### Computed work function and density of states near the Fermi level of selected films that contain carbon

Here we collect calculated work function and density of states near the Fermi level for 16 films that contain carbon. The calculations used PBE and were run in CP2K. The crystal structures had been relaxed with PBEsol before these calculations.

```
crystal	crystal structure	film	work function (eV)	DOS within 0.2 eV of the Fermi level (states/eV per atom)
TiMoC(11-20)	P3m1	6.0 Å	3.4	0.86
TiNbAlC(10-10)	P-3m1	5.3 Å	4.3	0.74
HfTaC2(10-10)	R-3m	4.6 Å	4.3	0.57
Zr2InC(10-10)	P6_3/mmc	14.4 Å	3.3	0.53
Ta2CS(11-20)	R-3m	4.9 Å	4.0	0.52
Nb3CN2(001)	Immm	4.7 Å	3.6	0.51
ZrNbC2(11-20)	R-3m	6.4 Å	3.6	0.43
Ta2VC3(010)	C2/c	13.9 Å	4.2	0.41
Ta4VC5(010)	Immm	8.8 Å	3.8	0.38
W6C5(110)	C2/m	8.7 Å	4.4	0.37
NbC(001)	rock salt	4.4 Å	3.6	0.33
ZrTa4C5(100)	C2/m	18.3 Å	4.4	0.32
HfC(110)	rock salt	13.0 Å	3.6	0.30
Ta2NbC3(001)	I4/mmm	20.0 Å	3.8	0.30
Ti2CN(110)	P4/mmm	8.5 Å	3.5	0.26
ZrHf2CN2(010)	Imm2	6.8 Å	2.5	0.25
```

The work function and the density of states near the Fermi level do not appear to be related in any clear way for these crystals. The density of states near the Fermi level is highest for TiMoC(11-20) (0.86 states/eV per atom) and lowest for ZrHf2CN2(010) (0.25 states/eV per atom).